We calculate maximum shift of a host atom and outward shift of the neighbours for 14 point defects in crystals that contain nitrogen with PBEsol, running Quantum ESPRESSO, and list the results below.

```json
[
  {"crystal": "WMoN2", "crystal structure": "P6_3/mmc", "defect": "Mo vacancy, cell of 31 atoms", "max. shift of a host atom (Å)": 0.155, "mean outward shift of neighbours (Å)": 0.020},
  {"crystal": "La3InN", "crystal structure": "Pm-3m", "defect": "N vacancy, cell of 39 atoms", "max. shift of a host atom (Å)": 0.122, "mean outward shift of neighbours (Å)": 0.122},
  {"crystal": "ScAlInN3", "crystal structure": "P3m1", "defect": "Al-on-In antisite, cell of 24 atoms", "max. shift of a host atom (Å)": 0.119, "mean outward shift of neighbours (Å)": -0.115},
  {"crystal": "InN", "crystal structure": "zinc blende", "defect": "N vacancy, cell of 31 atoms", "max. shift of a host atom (Å)": 0.046, "mean outward shift of neighbours (Å)": -0.046},
  {"crystal": "ZnGeN2", "crystal structure": "P3m1", "defect": "Zn-on-Ge antisite, cell of 36 atoms", "max. shift of a host atom (Å)": 0.123, "mean outward shift of neighbours (Å)": 0.121},
  {"crystal": "TiN", "crystal structure": "rock salt", "defect": "Ti vacancy, cell of 31 atoms", "max. shift of a host atom (Å)": 0.058, "mean outward shift of neighbours (Å)": 0.035},
  {"crystal": "TaWMo2N4", "crystal structure": "P3m1", "defect": "Mo-on-W antisite, cell of 32 atoms", "max. shift of a host atom (Å)": 0.022, "mean outward shift of neighbours (Å)": 0.011},
  {"crystal": "Zr3CN2", "crystal structure": "P-3m1", "defect": "Zr vacancy (next to 3 C and 3 N), cell of 23 atoms", "max. shift of a host atom (Å)": 0.128, "mean outward shift of neighbours (Å)": 0.099},
  {"crystal": "SiGe5N8", "crystal structure": "Pm", "defect": "N vacancy (site 3 of 8), cell of 27 atoms", "max. shift of a host atom (Å)": 0.108, "mean outward shift of neighbours (Å)": -0.094},
  {"crystal": "ZrMoN2", "crystal structure": "P-6m2", "defect": "Mo-on-Zr antisite, cell of 32 atoms", "max. shift of a host atom (Å)": 0.245, "mean outward shift of neighbours (Å)": -0.085},
  {"crystal": "HgSiN2", "crystal structure": "R3m", "defect": "Hg vacancy, cell of 27 atoms", "max. shift of a host atom (Å)": 0.267, "mean outward shift of neighbours (Å)": -0.131},
  {"crystal": "Sc3AlN4", "crystal structure": "Pmmm", "defect": "Sc-on-Al antisite, +0.75% biaxial strain in the (100) plane, cell of 32 atoms", "max. shift of a host atom (Å)": 0.072, "mean outward shift of neighbours (Å)": 0.058},
  {"crystal": "HfNbCN", "crystal structure": "R3m", "defect": "Nb vacancy, cell of 27 atoms", "max. shift of a host atom (Å)": 0.118, "mean outward shift of neighbours (Å)": 0.071},
  {"crystal": "Y3Sc5N8", "crystal structure": "Pmm2", "defect": "N vacancy (site 1 of 6), cell of 31 atoms", "max. shift of a host atom (Å)": 0.099, "mean outward shift of neighbours (Å)": 0.068}
]
```

For the maximum shift of a host atom, the Hg vacancy in HgSiN2 leads the table with 0.267 Å, and the Mo-on-W antisite in TaWMo2N4 comes last with 0.022 Å. Comparing the outward shift of the neighbours with the maximum shift of a host atom across the table reveals no clear pattern.